### Young's modulus and Poisson's ratio for a set of crystals of space group P6/mmm

This table gives the Young's modulus and Poisson's ratio of 11 crystals of space group P6/mmm. The figures were calculated, using PET-OMat-S within UPET 0.3.1. The column of mean atomic masses needs no calculation, since it comes straight from the formula.

| crystal | mean atomic mass (u) | Young's modulus (GPa) | Poisson's ratio |
|---|---|---|---|
| NbSi2 | 50 | 97.36 | 0.39 |
| Ta | 181 | 106.85 | 0.40 |
| LaYRh6Sn4 | 110 | 159.37 | 0.29 |
| CoSn | 89 | 159.39 | 0.27 |
| ScPt5 | 170 | 183.28 | 0.34 |
| YbPt5 | 191 | 199.65 | 0.32 |
| TaFe6Si6 | 53 | 229.88 | 0.29 |
| VCo6Ge6 | 65 | 238.19 | 0.27 |
| FeB2 | 26 | 260.49 | 0.28 |
| ZrCo6Si6 | 47 | 309.41 | 0.25 |
| ZrTi3B8 | 27 | 529.34 | 0.14 |

There is a tendency, rather than a strict rule, for a higher Poisson's ratio to accompany a lower Young's modulus. The trend does not hold for TaFe6Si6 and CoSn. Although the Poisson's ratio of TaFe6Si6 is higher (0.29 against 0.27), its Young's modulus of 229.88 GPa is higher than the 159.39 GPa of CoSn. The Young's modulus ranges from 97.36 GPa for NbSi2 up to 529.34 GPa for ZrTi3B8.